## Change in volume per atom and distance to the site's neighbours, computed for point defects in crystals that contain tin

The table lists change in volume per atom and distance to the site's neighbours for 7 point defects in crystals that contain tin. All values were calculated at the optPBE-vdW level with VASP.

```
crystal     crystal structure                      defect  change in volume (%)  mean distance to neighbours (Å)
SnO2                 P4_2/mnm   Y-doped, cell of 24 atoms                 3.417                             2.23
Sn2Sb2Te4S              P-3m1  Br-doped, cell of 36 atoms                 0.550                             3.27
Y3SnC                   Pm-3m  In-doped, cell of 40 atoms                 0.133                             3.46
Ba5Ga5Sn                P-6m2  Al-doped, cell of 44 atoms                 0.036                             3.53
Cu2ZnSnSe4              I-42m                      25% Ge                −0.630                             2.52
SnSb4Se7                P-3m1  As-doped, cell of 48 atoms                −0.877                             2.95
SnSe2               CdI2 type  Si-doped, cell of 27 atoms                −1.998                             2.56
```

In this table, distance to the site's neighbours does not follow change in volume per atom in any clear way. For the 3 entries that contain selenium, the mean change in volume per atom is −1.168 %. It is 1.034 % for all other entries.